**Calculated densities of states near the Fermi level of crystals of three elements**

The unnamed code was used with HSE06 to calculate the densities of states near the Fermi level of the 7 crystals of three elements tabulated below. The calculations use structures previously relaxed with a different method, r2SCAN. Mean atomic masses are included for reference and are derived from the formulae, not from the calculations.

```
crystal   structure  mean atomic mass (u)  DOS within 0.2 eV of the Fermi level (states/eV per atom)
InAu3Sb2     I4/mmm                 158.2                                                       0.34
GaIn2Bi3      I-4m2                 154.4                                                       0.04
TiMoGe       I4/mmm                  72.1                                                       0.51
ZrTiGe        P-62m                  70.6                                                       0.43
MgZr2Ti      P4/mmm                  63.7                                                       0.60
Sc5As4Se       I4/m                  60.3                                                       0.18
HfTi4N4        I4/m                  47.3                                                       0.38
```

No consistent link between mean atomic mass and density of states near the Fermi level is apparent in these data. Of the crystals listed, GaIn2Bi3 has the lowest density of states near the Fermi level (0.04 states/eV per atom) and MgZr2Ti the highest (0.60 states/eV per atom). Splitting the table, the 4 crystals that contain titanium average 0.48 states/eV per atom in density of states near the Fermi level, and the remainder 0.19 states/eV per atom.